### Crystals of space group C2/m: refractive index, static permittivity and density

I calculated the refractive index, static permittivity and density of 8 crystals of space group C2/m with PBEsol. The program used was the unnamed code. The results are collected in the table.

| crystal | long-wavelength refractive index | static relative permittivity | density (g/cm³) |
|---|---|---|---|
| Y2Si2O7 | 1.81 | 9.2 | 4.03 |
| Na3ClF2 | 1.48 | 11.1 | 2.52 |
| La2YCu3O6 | 2.24 | 12.3 | 5.39 |
| TaGaO4 | 2.07 | 13.8 | 6.99 |
| Na3Y2ScO6 | 1.93 | 15.9 | 4.14 |
| MgZnO2 | 2.07 | 16.8 | 5.30 |
| Mg6TeSe5 | 2.66 | 19.7 | 4.37 |
| Lu2O3 | 2.13 | 33.6 | 10.37 |

Lu2O3 has a density of 10.37 g/cm³. This is the highest density in the table. Na3ClF2 has the lowest density, at 2.52 g/cm³. The refractive index and the density seem to rise together. There may be exceptions to this. One exception can be seen when Mg6TeSe5 is compared with TaGaO4. Mg6TeSe5 has the higher refractive index, 2.66 against 2.07. But its density is lower, 4.37 g/cm³ against 6.99 g/cm³.